**Sheets that contain gallium: layer spacing, minimum direct gap and mean nearest-neighbour distance**

The table below lists the layer spacing, minimum direct gap and mean nearest-neighbour distance of 8 sheets that contain gallium. All values were calculated with rVV10 in the unnamed plane-wave code.

```
crystal       form  layer spacing (Å)  minimum direct gap (eV)  mean nearest-neighbour distance (Å)
Ga2TeSe   3 layers             8.1693                     0.43                                 2.55
GaInSe2   2 layers             8.2149                     0.80                                 2.61
GaIn5Se6  2 layers             8.3428                     0.82                                 2.65
GaInS2    3 layers             7.9743                     0.87                                 2.47
GaSe      2 layers             8.0267                     1.15                                 2.50
Ga4Se3S   2 layers             7.9628                     1.25                                 2.46
Al2GaTe3  2 layers             7.5620                     1.46                                 2.61
GaS       2 layers             7.7531                     1.64                                 2.37
```

The layer spacing and the minimum direct gap tended to move in opposite directions: where the layer spacing was larger, the minimum direct gap was usually smaller. A comparison of GaIn5Se6 and Ga2TeSe gave a contrary result: GaIn5Se6 had a larger layer spacing (8.3428 Å, against 8.1693 Å for Ga2TeSe), but its minimum direct gap was larger (0.82 eV, against 0.43 eV). The minimum direct gap ranged from 0.43 eV for Ga2TeSe to 1.64 eV for GaS. A mean minimum direct gap of 0.89 eV was found for the 5 crystals that contain selenium, and one of 1.32 eV for the rest.